# Crystals that contain strontium: Fermi velocity and density of states near the Fermi level

None of the values in this table are measured. The Fermi velocity and density of states near the Fermi level of these 8 crystals that contain strontium come from r2SCAN calculations carried out in VASP. Keep in mind that the structures were not relaxed with the same method: the relaxation was done with PBE. Do not confuse the mean atomic mass with the calculated values. It is taken from the formula.

| crystal | structure | mean Fermi velocity (×10⁵ m/s) | DOS within 0.2 eV of the Fermi level (states/eV per atom) | mean atomic mass (u) |
|---|---|---|---|---|
| Sr2NdIn | Heusler | 0.5 | 3.88 | 109 |
| Sr3Hg | Fm-3m | 3.1 | 0.70 | 116 |
| SrFeO2 | P4/mmm | 3.5 | 0.28 | 44 |
| Sr3In | Fm-3m | 4.0 | 0.70 | 94 |
| SrNiSO | Pmmm | 4.2 | 0.29 | 49 |
| SrN2 | I4/mmm | 5.1 | 0.51 | 39 |
| SrPb | Cmcm | 5.3 | 0.38 | 147 |
| SrPbP | P-6m2 | 7.4 | 0.27 | 109 |

Here density of states near the Fermi level and Fermi velocity tend to go in opposite directions: where the density of states near the Fermi level is higher, the Fermi velocity is mostly lower. The tendency does not hold everywhere. Take SrN2 and SrFeO2: SrN2 has the higher density of states near the Fermi level, 0.51 states/eV per atom against 0.28 states/eV per atom, but its Fermi velocity of 5.1 ×10⁵ m/s is higher than the 3.5 ×10⁵ m/s of SrFeO2. The highest Fermi velocity in the table belongs to SrPbP, at 7.4 ×10⁵ m/s, and the lowest to Sr2NdIn, at 0.5 ×10⁵ m/s.